Calculated density and formation energy for crystals of space group I4/mmm that contain tin

I ran PBEsol calculations in VASP 6.6.1 on 9 crystals of space group I4/mmm that contain tin, and the table below collects their density and formation energy.

| crystal | density (g/cm³) | formation energy (eV/atom) |
|---|---|---|
| SnPb4Se5 | 7.97 | -0.5220 |
| CdSn4S5 | 5.37 | -0.4629 |
| Cs2SnBr2Cl4 | 3.92 | -1.5310 |
| Ba2SnTe4 | 5.50 | -0.8863 |
| ZnSn4S5 | 5.05 | -0.4454 |
| BaSn2P2 | 5.29 | -0.2747 |
| AgAuSn | 11.91 | -0.1329 |
| Cs2Mg5Sn3 | 4.02 | -0.2605 |
| HgSn4S5 | 6.05 | -0.3804 |

Sorting by formation energy does not bring the density into any recognisable order. The formation energy is highest for AgAuSn and lowest for Cs2SnBr2Cl4, at -0.1329 eV/atom and -1.5310 eV/atom respectively.